The table lists change in volume per atom and distance to the site's neighbours for 8 point defects in crystals that contain lithium. All values were calculated with SevenNet-l3i5 in SevenNet.

<table>
<tr><th>crystal</th><th>crystal structure</th><th>defect</th><th>change in volume (%)</th><th>mean distance to neighbours (Å)</th></tr>
<tr><td>LiTaO3</td><td>Cmcm</td><td>Br-doped, cell of 30 atoms</td><td>5.42</td><td>2.7230</td></tr>
<tr><td>LiMg6MnO8</td><td>P4/mmm</td><td>Cl-doped, cell of 32 atoms</td><td>4.38</td><td>2.3263</td></tr>
<tr><td>Li3TaO4</td><td>I-43m</td><td>Mg-doped, cell of 32 atoms</td><td>1.94</td><td>2.1367</td></tr>
<tr><td>LiCl</td><td>R-3m</td><td>12.5% S, +1% biaxial strain in the (111) plane</td><td>1.41</td><td>2.5847</td></tr>
<tr><td>Li3AsO4</td><td>Pmn2_1</td><td>N-doped, cell of 32 atoms</td><td>0.66</td><td>1.8032</td></tr>
<tr><td>NaLi2PS4</td><td>I-4</td><td>As-doped, cell of 32 atoms</td><td>0.08</td><td>2.3860</td></tr>
<tr><td>LiNbO3</td><td>R3c</td><td>Mo-doped, cell of 40 atoms</td><td>-0.37</td><td>2.0110</td></tr>
<tr><td>CaLiP</td><td>P-62m</td><td>Zn-doped, cell of 27 atoms</td><td>-0.39</td><td>2.9760</td></tr>
</table>

In this table, change in volume per atom and distance to the site's neighbours show no clear relation. The 5 crystals that contain oxygen have a mean change in volume per atom of 2.41 %. The others average 0.37 %. The largest change in volume per atom belongs to Br-doped LiTaO3 (5.42 %). The smallest change in volume per atom belongs to Zn-doped CaLiP (-0.39 %).